### Worked example: formation energy, density and mean nearest-neighbour distance of crystals that contain copper

Using r2SCAN as implemented in VASP 6.6.1, the formation energy, density and mean nearest-neighbour distance were calculated for 8 crystals that contain copper. The results are shown below. Keep in mind that the mean atomic mass needs no calculation of this kind, since the formula alone fixes it.

| crystal | structure | formation energy (eV/atom) | density (g/cm³) | mean nearest-neighbour distance (Å) | mean atomic mass (u) |
|---|---|---|---|---|---|
| CuSn3 | Cu3Au type | 0.379 | 7.5 | 3.2055 | 104.92 |
| LiCu2Sb2 | I4/mmm | -0.099 | 6.0 | 2.7357 | 75.51 |
| InCuPd | P-6m2 | -0.261 | 9.9 | 2.6054 | 94.93 |
| ZrCuGe2 | P4/nmm | -0.513 | 7.6 | 2.6012 | 75.01 |
| Al4CuRu | C2/m | -0.408 | 5.5 | 2.5813 | 45.42 |
| ZrZnCu2Se4 | Ama2 | -0.780 | 5.8 | 2.4253 | 74.95 |
| Ti2NbCo8Cu | Pmm2 | -0.015 | 8.5 | 2.4189 | 60.30 |
| GaInCuO4 | R3m | -1.577 | 6.4 | 1.9650 | 44.58 |

The largest mean nearest-neighbour distance in the table is that of CuSn3, at 3.2055 Å. At the other end stands GaInCuO4, with 1.9650 Å. As a rule, the mean atomic mass and the mean nearest-neighbour distance rise together here, although the rule need not hold for every pair. A case that runs against it is InCuPd, whose mean atomic mass of 94.93 u exceeds the 75.51 u of LiCu2Sb2, while its mean nearest-neighbour distance of 2.6054 Å is smaller than the value for LiCu2Sb2, 2.7357 Å. Al4CuRu and GaInCuO4 have nearly the same mean atomic mass (45.42 u and 44.58 u), but clearly different mean nearest-neighbour distances (2.5813 Å and 1.9650 Å).